Films that contain magnesium: ionisation energy, band gap and mean nearest-neighbour distance

For each of 15 films that contain magnesium, the table shows the ionisation energy, band gap and mean nearest-neighbour distance. These are calculated values (PBEsol, VASP 6.6.1).

\begin{tabular}{lrrrrr}
\hline
crystal & crystal structure & film & ionisation energy (eV) & band gap (eV) & mean nearest-neighbour distance (Å) \\
\hline
LiMgN(001) & Pnma & 7.5 Å & 2.82 & 0.155 & 1.98 \\
YbMg2Sb2(0001) & P-3m1 & 14.8 Å & 3.83 & 1.012 & 2.87 \\
Mg3Se2S(10-10) & P-3m1 & 9.8 Å & 4.28 & 0.577 & 2.50 \\
Mg2ZnSnO4(110) & – & 8 Å, Sn at the surface & 4.61 & 1.816 & 2.10 \\
Mg5Si5Sb2As8(11-20) & – & 10 Å, Sb at the surface & 4.63 & 0.307 & 2.40 \\
Mg2CdO3(100) & C2/m & 13.2 Å & 4.77 & 1.702 & 2.12 \\
MgO(11-20) & wurtzite & 8.3 Å & 5.65 & 3.066 & 1.93 \\
MgHg2S3(11-20) & P3m1 & 6.2 Å & 5.74 & 1.446 & 2.44 \\
MgZn2Se3(11-20) & P3m1 & 6.1 Å & 5.76 & 2.155 & 2.42 \\
MgTe(11-20) & wurtzite & 13.7 Å & 5.91 & 2.587 & 2.75 \\
MgCd3Se2S2(010) & Cm & 10.5 Å & 5.96 & 1.715 & 2.49 \\
MgCdSe2(110) & I-42d & 10.6 Å & 6.00 & 1.925 & 2.55 \\
MgZn3Hg2O6(100) & C2 & 5.1 Å & 6.00 & 1.829 & 1.91 \\
Mg3HgSe2S2(11-20) & P3m1 & 8.3 Å & 6.05 & 2.003 & 2.46 \\
Mg5SeS4(11-20) & R3m & 8.1 Å & 6.29 & 3.006 & 2.40 \\
\hline
\end{tabular}

The ionisation energy mostly goes up with the band gap. MgO(11-20) and MgZn3Hg2O6(100) are an exception. MgO(11-20) has a larger band gap than MgZn3Hg2O6(100) (3.066 eV and 1.829 eV), but a lower ionisation energy (5.65 eV and 6.00 eV). Crystals that contain mercury (3 of them) average 5.93 eV in ionisation energy, against 5.04 eV for the remainder.